### Point defects in crystals that contain cobalt compared by change in volume per atom, distance to the site's neighbours and maximum atomic spin moment

I calculated the change in volume per atom, distance to the site's neighbours and maximum atomic spin moment for 8 point defects in crystals that contain cobalt with r2SCAN, using GPAW 26.7.0, and put the results in the table below.

| crystal | crystal structure | defect | change in volume (%) | mean distance to neighbours (Å) | max. spin moment of an atom (μB) |
|---|---|---|---|---|---|
| YCo5 | P6/mmm | 10% Ni | −0.40 | 2.4265 | 1.854 |
| CoSi | P2_13 | 25% Be | −2.44 | 2.4928 | 0.645 |
| Fe2Co3Ni3 | P-4m2 | 16.7% Li | 0.57 | 2.5097 | 3.003 |
| Fe9Co7 | Pm-3m | 11.1% Ru | 2.34 | 2.5143 | 3.105 |
| Co | fcc | Sn-doped, cell of 27 atoms | 2.77 | 2.5941 | 1.986 |
| Al2CoRh | P4/mmm | 25% Pd | 0.99 | 2.7464 | 0.810 |
| Fe6CoNi2Pd | P4mm | 16.7% Ga | 1.69 | 2.7833 | 3.114 |
| Y2CoRu3 | R-3m | 25% Hf | −2.43 | 3.0751 | 1.568 |

There is a general tendency for the maximum atomic spin moment to be larger where the change in volume per atom is larger, with some exceptions. A case that breaks the pattern is Sn-doped Co. Its change in volume per atom is larger than that of Fe6CoNi2Pd with 16.7% Ga (2.77 % vs. 1.69 %), and still its maximum atomic spin moment is smaller, 1.986 μB against 3.114 μB for Fe6CoNi2Pd with 16.7% Ga.

Al2CoRh with 25% Pd also goes against the trend when compared with YCo5 with 10% Ni. Its change in volume per atom is larger at 0.99 % against −0.40 %, while its maximum atomic spin moment is smaller at 0.810 μB against 1.854 μB. At the top end for change in volume per atom is Sn-doped Co with 2.77 %. At the bottom is CoSi with 25% Be with −2.44 %.